In this example, UPET and PET-OMAD-S were used to calculate the longitudinal speed of sound and Young's modulus for 12 crystals of three elements, and the results are collected in the table below.

| crystal | structure | longitudinal speed of sound (km/s) | Young's modulus (GPa) |
|---|---|---|---|
| Hf2TaC3 | I4/mmm | 5.986 | 422.20 |
| GaAlN2 | Cm | 8.367 | 269.70 |
| GaIn5Sb6 | P3m1 | 3.455 | 50.16 |
| Hf2TiSi6 | C222 | 5.952 | 208.58 |
| Si5GeSn2 | Cmm2 | 5.363 | 87.54 |
| Hg3SeS2 | P3m1 | 3.058 | 38.34 |
| TiVRe | Imma | 5.134 | 160.64 |
| ZnBe3Se4 | P-43m | 5.289 | 108.98 |
| Al5As2P3 | R3m | 6.650 | 101.13 |
| KLaS2 | R-3m | 4.188 | 49.38 |
| NaLaO2 | R-3m | 7.294 | 189.78 |
| NbVC2 | R3m | 7.085 | 157.09 |

Among these crystals, Hf2TaC3 has the highest Young's modulus (422.20 GPa). The lowest value, 38.34 GPa, is found for Hg3SeS2. One trend stands out: when the longitudinal speed of sound is higher, the Young's modulus is in most cases higher too.

Looking closely, Al5As2P3 and TiVRe do not fit the pattern. The longitudinal speed of sound is 6.650 km/s for Al5As2P3 and 5.134 km/s for TiVRe, while the Young's modulus is 101.13 GPa for Al5As2P3 and 160.64 GPa for TiVRe, so the Young's modulus of Al5As2P3 is lower. Even with almost the same longitudinal speed of sound, 5.986 km/s for Hf2TaC3 and 5.952 km/s for Hf2TiSi6, these two crystals differ clearly in Young's modulus, at 422.20 GPa and 208.58 GPa.